**Computed density, volume per atom and bulk modulus of crystals of four elements**

For 9 crystals of four elements I ran MACE-MPA-0 calculations in MACE 0.3.16. The table gives the resulting density, volume per atom and bulk modulus.

| crystal | structure | density (g/cm³) | volume per atom (Å³) | bulk modulus (GPa) |
|---|---|---|---|---|
| NbCo2MoSi2 | Pmn2_1 | 7.8 | 12.9 | 245 |
| ZrTiMoN3 | P3m1 | 7.1 | 10.8 | 241 |
| HfWCN | P3m1 | 14.4 | 11.2 | 213 |
| PdPt5SiGe2 | Amm2 | 15.1 | 15.4 | 197 |
| TiTaAl9Mo | Fmm2 | 5.2 | 15.2 | 148 |
| Ta4SnPbC4 | P3m1 | 10.9 | 16.7 | 120 |
| Sr4NbRhO8 | C2/m | 5.4 | 14.7 | 117 |
| BaNbAsO6 | P312 | 4.8 | 15.4 | 89 |
| CaSc2Si2O8 | P-3c1 | 2.7 | 14.9 | 78 |

The bulk modulus is highest for NbCo2MoSi2, with 245 GPa, and lowest for CaSc2Si2O8, with 78 GPa. Where the bulk modulus is higher, the density is mostly higher as well. Compare NbCo2MoSi2 and PdPt5SiGe2. The bulk modulus of NbCo2MoSi2 is higher (245 GPa against 197 GPa), but its density, 7.8 g/cm³, is lower than that of PdPt5SiGe2, 15.1 g/cm³. 3 crystals contain oxygen. Their bulk modulus averages 95 GPa, against 194 GPa for the remaining ones.